**Density of states near the Fermi level, change in volume per atom and distance to the site's neighbours in point defects in crystals that contain tantalum, computed values**

Calculated values only: density of states near the Fermi level, change in volume per atom and distance to the site's neighbours of 14 point defects in crystals that contain tantalum, obtained with Quantum ESPRESSO 7.5 at the PBE level.

| crystal | crystal structure | defect | DOS within 0.4 eV of the Fermi level (states/eV per atom) | change in volume (%) | mean distance to neighbours (Å) |
|---|---|---|---|---|---|
| Ta2N | P-31m | 16.7% Sb | 0.4 | 6.172 | 2.607 |
| Ba2HfTaO6 | P4/mmm | 16.7% N | 0.0 | 1.238 | 2.117 |
| TaW2MoP4 | Pmm2 | 25% Nb | 0.4 | 1.079 | 2.512 |
| Ta2Nb3N5 | P-6m2 | 20% O | 0.3 | 0.889 | 2.301 |
| Ta7Nb | Im-3m | Ti-doped, cell of 32 atoms | 1.4 | -0.228 | 2.873 |
| TaMo5 | Cmmm | 10% Pb | 0.7 | 3.847 | 2.838 |
| Ti3Ta3Al2C4 | P3m1 | 16.7% Hf | 0.3 | 1.648 | 2.294 |
| TaCr2 | cubic Laves | 12.5% Ti | 0.9 | -0.407 | 2.891 |
| Ta4NbC5 | R-3m | 25% W | 0.4 | -1.331 | 2.206 |
| TiTaSi4 | F222 | 25% Nb | 0.3 | 0.119 | 2.705 |
| TaVC2 | R-3m | 25% Mo | 0.4 | 1.699 | 2.175 |
| TiTaW2Si4 | Pmm2 | 25% Zn | 0.6 | 0.721 | 2.834 |
| Ta | bcc | 3.12% Mn | 1.2 | -1.152 | 2.767 |
| Ta5VC6 | P-3m1 | 6.67% W | 0.4 | -0.387 | 2.219 |

A larger distance to the site's neighbours tends to come with a higher density of states near the Fermi level in this set. Ta2Nb3N5 with 20% O and TaVC2 with 25% Mo go against this: Ta2Nb3N5 with 20% O has the larger distance to the site's neighbours (2.301 Å against 2.175 Å), yet its density of states near the Fermi level is lower, 0.3 states/eV per atom against 0.4 states/eV per atom. A further exception: TiTaSi4 with 25% Nb has the larger distance to the site's neighbours (2.705 Å against 2.206 Å for Ta4NbC5 with 25% W), but its density of states near the Fermi level (0.3 states/eV per atom) is lower than the 0.4 states/eV per atom of Ta4NbC5 with 25% W.